## A comparison of volume per atom, density of states near the Fermi level and Fermi velocity across crystals of four elements

This table summarizes calculated values of volume per atom, density of states near the Fermi level and Fermi velocity for 16 crystals of four elements. Each value comes from AM05, as implemented in VASP 6.6.1.

| crystal | structure | volume per atom (Å³) | DOS within 0.2 eV of the Fermi level (states/eV per atom) | mean Fermi velocity (×10⁵ m/s) |
|---|---|---|---|---|
| VGeSnC | P3m1 | 17.8 | 0.64 | 2.841 |
| IrRuSiGe | P4mm | 13.3 | 0.47 | 4.961 |
| HfTaCN | P4/mmm | 11.1 | 0.31 | 9.132 |
| CrInCN | P4/mmm | 11.1 | 0.58 | 3.414 |
| GeSnPbC | Pmm2 | 23.5 | 0.35 | 6.457 |
| TiTaCN | R3m | 10.2 | 0.33 | 6.804 |
| NbVCO | P3m1 | 9.8 | 0.49 | 3.043 |
| TiAlCuRh | F-43m | 13.6 | 0.82 | 2.768 |
| TiVCN | R3m | 9.1 | 0.41 | 4.369 |
| MnAlNiSn | F-43m | 14.9 | 0.75 | 2.828 |
| TaVSiC | R3m | 12.6 | 0.88 | 3.510 |
| InCuAgRh | Pmmm | 15.2 | 0.23 | 6.918 |
| TiNbCN | R3m | 10.3 | 0.34 | 6.335 |
| MnFeAgGe | F-43m | 13.6 | 0.65 | 4.102 |
| MnNiAgGe | F-43m | 13.8 | 0.46 | 4.768 |
| TaVCN | R3m | 9.8 | 0.43 | 4.684 |

The highest Fermi velocity in the table belongs to HfTaCN (9.132 ×10⁵ m/s), and the lowest to TiAlCuRh (2.768 ×10⁵ m/s). On the whole, the Fermi velocity is lower where the density of states near the Fermi level is higher, although the trend is not strict. Among the departures from this tendency is IrRuSiGe. Its density of states near the Fermi level of 0.47 states/eV per atom exceeds the 0.41 states/eV per atom of TiVCN, whereas its Fermi velocity (4.961 ×10⁵ m/s) is higher than the 4.369 ×10⁵ m/s found for TiVCN. If we separate the 4 crystals that contain tantalum from the rest, their mean Fermi velocity is 6.032 ×10⁵ m/s, against 4.400 ×10⁵ m/s for the others.